## Computed values of maximum atomic spin moments for crystals of two elements

Calculations with RPBE in Elk 10.4.9 were carried out for 6 crystals of two elements. The table gives the resulting maximum atomic spin moments. All calculations start from geometries relaxed with PBE. The mean atomic mass is derived from the formula alone and does not come from the calculations.

```
crystal  structure  max. spin moment of an atom (μB)  mean atomic mass (u)
LaSm          R-3m                              5.79                   145
Gd2O3        P-3m1                              6.90                    72
MnSe      wurtzite                              4.46                    67
CoSi     CsCl type                              0.61                    44
AlFe     CsCl type                              0.77                    41
MnAl     CsCl type                              1.91                    41
```

There is a general tendency for the maximum atomic spin moment to be larger in crystals whose mean atomic mass is higher. The tendency does not hold for CoSi and MnAl. Although the mean atomic mass of CoSi is higher (44 u, compared with 41 u), its maximum atomic spin moment of 0.61 μB is smaller than the 1.91 μB of MnAl. Gd2O3 shows the largest maximum atomic spin moment, 6.90 μB, whereas CoSi shows the smallest, 0.61 μB.